Values of maximum gap near the Fermi level and defect formation energy for a set of point defects in crystals that contain barium

This table lists the maximum gap near the Fermi level and defect formation energy of 17 point defects in crystals that contain barium. All values were calculated with PBEsol in Quantum ESPRESSO.

```
crystal      crystal structure                                                                 defect  max. gap near the Fermi level (eV)  defect formation energy (eV)
BaAlBO3F2                P-62c                                           Al vacancy, cell of 47 atoms                                 5.6                          12.5
BaCl2                     Pnma                            Cl vacancy (12-fold site), cell of 23 atoms                                 4.0                           4.3
BaSr2Hf3O9              P4/mmm                                    Ba-on-Sr antisite, cell of 30 atoms                                 3.7                          -0.1
BaLaAlO4                  I4mm                              O vacancy (site 1 of 3), cell of 34 atoms                                 2.7                           6.2
Ba2TiO4                 I4/mmm                                           Ti vacancy, cell of 34 atoms                                 2.6                          14.2
Ba2ZrTiO6                 P4mm                                       O interstitial, cell of 31 atoms                                 2.5                           1.2
Ba3Zr2O7                I4/mmm                              O vacancy (site 1 of 3), cell of 23 atoms                                 2.4                           6.6
Ba2ZrPbO6                Fm-3m                                    Pb-on-Ba antisite, cell of 40 atoms                                 2.3                           4.5
BaO2                      Immm  Ba vacancy, −1.6% biaxial strain in the (100) plane, cell of 23 atoms                                 2.2                           0.6
Ba2HfTiO6                 Amm2                                      Ba interstitial, cell of 31 atoms                                 2.2                           9.8
BaTiO3                     R3m                                            O vacancy, cell of 34 atoms                                 2.1                           5.1
Ba2ZrSnO6                 I4/m                                    Zr-on-Ba antisite, cell of 30 atoms                                 1.7                           2.1
Ba3TiAl2O8                  Cm                              O vacancy (site 8 of 8), cell of 27 atoms                                 1.5                           5.8
BaSrPI                     R3m                                    Sr-on-Ba antisite, cell of 28 atoms                                 1.4                           0.0
BaTi2PbO6                 P4mm                                           Ti vacancy, cell of 29 atoms                                 0.9                          12.6
BaHg2Si2Se7                 Pc                      Se-on-Si antisite (site 2 of 2), cell of 24 atoms                                 0.8                           2.0
BaCu2Se2                I4/mmm                                      Se interstitial, cell of 26 atoms                                 0.3                           1.7
```

Which crystal has the highest defect formation energy? It is the Ti vacancy in Ba2TiO4, at 14.2 eV. The lowest belongs to the Ba-on-Sr antisite in BaSr2Hf3O9, at -0.1 eV. Look at the defect formation energy and maximum gap near the Fermi level columns side by side. No clear trend appears in this set. A similar defect formation energy does not mean a similar maximum gap near the Fermi level. The Al vacancy in BaAlBO3F2 and the Ti vacancy in BaTi2PbO6 show this. The defect formation energy is 12.5 eV against 12.6 eV, but the maximum gap near the Fermi level is 5.6 eV against 0.9 eV. Each defect is neutral. The energy counts atoms as taken from or given to the pure elements.